The table below covers 8 crystals of space group P4/mmm that contain selenium and gives the band gap and transverse speed of sound of each. PBE calculations in Quantum ESPRESSO supply every value.

| crystal | band gap (eV) | transverse speed of sound (km/s) |
|---|---|---|
| Sr2SeS | 2.363 | 2.707 |
| Sr2TeSe | 1.911 | 2.249 |
| Ca2TeSe | 1.709 | 2.603 |
| BaSrSeO | 1.704 | 2.522 |
| Li4PbSe2I2 | 0.871 | 1.637 |
| Pb2SeS | 0.368 | 1.915 |
| Pb2TeSe | 0.210 | 1.780 |
| Cd2SeS | 0.000 | 2.211 |

Sr2SeS has the largest band gap in the table, at 2.363 eV, and Cd2SeS has the smallest, at 0.000 eV. As a rule, though not without exceptions, the band gap is larger where the transverse speed of sound is higher. Compare Cd2SeS with Li4PbSe2I2: Cd2SeS has a higher transverse speed of sound (2.211 km/s against 1.637 km/s), and still its band gap is smaller (0.000 eV against 0.871 eV). Sr2TeSe and Cd2SeS match closely in transverse speed of sound (2.249 km/s against 2.211 km/s) and still differ clearly in band gap (1.911 eV against 0.000 eV).